# Band gaps of crystals that contain magnesium: Calculated Values

Calculated with PBE in VASP 6.6.1, the band gaps of 14 crystals that contain magnesium are collected in the table below. The geometries used here were relaxed with PBEsol in an earlier step. Unlike the other columns, the mean atomic mass follows directly from the formula.

| crystal | structure | band gap (eV) | mean atomic mass (u) |
|---|---|---|---|
| RbMgF3 | P6_3/mmc | 7.02 | 33.4 |
| MgSiN2 | R-3m | 4.33 | 20.1 |
| Sr3MgHF7 | Amm2 | 4.26 | 35.1 |
| MgSc4ZnO8 | F-43m | 3.65 | 28.4 |
| La2MgO4 | I4/mmm | 2.82 | 52.3 |
| Mg4Si2GeSnN8 | P1 | 2.74 | 28.5 |
| MgZn3O4 | R3m | 1.10 | 35.6 |
| MgZn7O8 | P3m1 | 0.96 | 38.1 |
| MgCuP | Pnma | 0.00 | 39.6 |
| MgFeCuMo | P4mm | 0.00 | 59.9 |
| MgHgO2 | P3m1 | 0.00 | 64.2 |
| Mg5Zn5AgAu | Pm | 0.00 | 62.8 |
| MgGaCd | I-4m2 | 0.00 | 68.8 |
| MgFe2O3 | I4/mmm | 0.00 | 30.7 |

- For Sr3MgHF7, the mean atomic mass is 35.1 u and the band gap 4.26 eV. For MgZn3O4, these are 35.6 u and 1.10 eV, close in the first but not in the second.
- In most pairs, the crystal with the higher mean atomic mass has the smaller band gap.
- The tendency fails for La2MgO4 and MgFe2O3. Although La2MgO4 has the higher mean atomic mass, 52.3 u against 30.7 u, its band gap of 2.82 eV is larger than the 0.00 eV of MgFe2O3.
- Another case runs against the trend. RbMgF3 has a higher mean atomic mass than MgSc4ZnO8, 33.4 u against 28.4 u, but its band gap of 7.02 eV is larger than the 3.65 eV of MgSc4ZnO8.